Calculated formation energies of crystals of space group Imma

This page gathers formation energies for 18 crystals of space group Imma. None of these numbers are measured. They come from PBE calculations run in SIESTA 5.4.2. The mean atomic mass in the table is not a calculated result. It follows directly from the formula.

```
crystal    formation energy (eV/atom)  mean atomic mass (u)
TiSnSe4                        −0.724                 80.41
LuGaGe                         −0.383                105.77
ZrTaMn                         −0.119                109.04
WS3                            −0.380                 70.00
NbVC2                          −0.527                 41.97
LuGaSn                         −0.305                121.13
CoNiSi4                        −0.425                 38.33
PdPbO2                         −0.801                 86.40
HfVRe                          −0.415                138.55
Zr2HfTiN4                      −1.922                 58.10
LuGaPb                         −0.138                150.63
Zr2CN                          −1.519                 52.12
ZrTi3N4                        −1.909                 36.36
ZnNi2O4                        −1.029                 35.25
TiSnS4                         −0.820                 49.14
MnFeNi5Pt                      −0.165                 74.92
ZrHfMn                          0.000                108.22
ZrVZn                          −0.125                 69.18
```

If you compare pairs of crystals, the one with the higher mean atomic mass mostly also has the higher formation energy. Not every pair follows this. For HfVRe the mean atomic mass is 138.55 u and the formation energy is −0.415 eV/atom. For ZrVZn they are 69.18 u and −0.125 eV/atom. So the higher mean atomic mass here comes with the lower formation energy. Among these crystals, ZrHfMn has the highest formation energy (0.000 eV/atom) and Zr2HfTiN4 the lowest (−1.922 eV/atom). Crystals that contain nitrogen (3 of them) have a mean formation energy of −1.783 eV/atom, whereas the other crystals average −0.424 eV/atom.